### Calculated band gap and mean nearest-neighbour distance of crystals that contain tin

Listed in the table are the band gap and mean nearest-neighbour distance of 12 crystals that contain tin, computed with r2SCAN using the VASP code.

```
crystal,band gap (eV),mean nearest-neighbour distance (Å)
GeSnO4 (Pnc2),2.10,1.8941
HfSiSn2O8 (C2/m),3.18,1.9016
HfSnO4 (I4_1/amd),3.10,1.9623
Ti2SnPb3O9 (Cm),2.71,2.0325
Si4Ge3SnPbC3 (Cm),0.00,2.0846
Si3SnSe7S (P1),2.27,2.2694
Si3Ge4Sn (Pmm2),0.47,2.4259
Cu3AuPd2Sn6 (R3),0.00,2.6390
Ag2SnBr4Cl2 (I4/mmm),1.59,2.7106
SiSn2Pb (P-4m2),0.00,2.7130
NiAu2Sn (P4/mmm),0.00,2.8344
Rb3KSn2I12 (P1),1.01,3.0673
```

In mean nearest-neighbour distance, Ag2SnBr4Cl2 and SiSn2Pb hardly differ (2.7106 Å and 2.7130 Å). In band gap, on the other hand, they are clearly different (1.59 eV and 0.00 eV). If you sort the table by mean nearest-neighbour distance, you will find that a larger mean nearest-neighbour distance generally means a smaller band gap. Look at Ag2SnBr4Cl2 and Si4Ge3SnPbC3 to see that the rule is not strict: Ag2SnBr4Cl2 has a larger mean nearest-neighbour distance (2.7106 Å against 2.0846 Å), but a larger band gap (1.59 eV against 0.00 eV). Rb3KSn2I12 and Cu3AuPd2Sn6 likewise do not follow this pattern. With 3.0673 Å, Rb3KSn2I12 has a larger mean nearest-neighbour distance than Cu3AuPd2Sn6, which has 2.6390 Å, but the band gap of Rb3KSn2I12 (1.01 eV) is larger than that of Cu3AuPd2Sn6 (0.00 eV). The mean band gap is 2.77 eV for the 4 crystals that contain oxygen and 0.67 eV for all other crystals in the table.